### Data for crystals that contain scandium: density, effective hole mass and mean nearest-neighbour distance

The table below lists the density, effective hole mass and mean nearest-neighbour distance of 15 crystals that contain scandium, as I calculated them with PBE+D3(BJ) in VASP. The mean atomic mass in the table is not a calculated result. It follows from the formula.

| crystal | density (g/cm³) | hole mass (mₑ) | mean nearest-neighbour distance (Å) | mean atomic mass (u) |
|---|---|---|---|---|
| ScCl3 (R-3) | 2.452 | 1.52 | 2.49 | 38 |
| ScB6N7 (Fmm2) | 2.655 | 1.08 | 1.48 | 15 |
| Sc2AlB3N6 (P-6) | 2.703 | 1.49 | 1.59 | 19 |
| ScSbS3 (C2/m) | 4.196 | 1.14 | 2.55 | 53 |
| Sc3InSe3S3 (R3m) | 4.298 | 0.64 | 2.59 | 58 |
| Sc2H3Br3 (R32) | 4.333 | 0.52 | 2.22 | 42 |
| ScAgBr4 (P2/m) | 4.638 | 1.00 | 2.68 | 79 |
| ScBi2SbS6 (R3m) | 5.418 | 0.63 | 2.68 | 78 |
| Sc4Sb3AsTe4Se8 (R3m) | 5.689 | 0.23 | 2.74 | 88 |
| ScSb3Te2Se4 (R3m) | 6.010 | 0.31 | 2.85 | 98 |
| Sc2Bi2Te3S3 (Cm) | 6.088 | 0.49 | 2.72 | 99 |
| ScSb3Te4Se2 (Pm) | 6.182 | 0.13 | 2.87 | 108 |
| ScSb3Te5Se (Cm) | 6.417 | 0.30 | 2.86 | 113 |
| ScBi2SbSe6 (R3m) | 6.616 | 0.28 | 2.81 | 106 |
| ScBi2SbTe6 (R3m) | 7.034 | 0.12 | 3.01 | 135 |

Crystals with a larger effective hole mass mostly have a lower density. I note Sc2Bi2Te3S3 and Sc4Sb3AsTe4Se8 as one departure from the rule. The effective hole mass of Sc2Bi2Te3S3 (0.49 mₑ) is larger than that of Sc4Sb3AsTe4Se8 (0.23 mₑ), and still its density, 6.088 g/cm³, is higher than 5.689 g/cm³. The effective hole mass of ScCl3, 1.52 mₑ, is the largest in the table, and that of ScBi2SbTe6, 0.12 mₑ, is the smallest.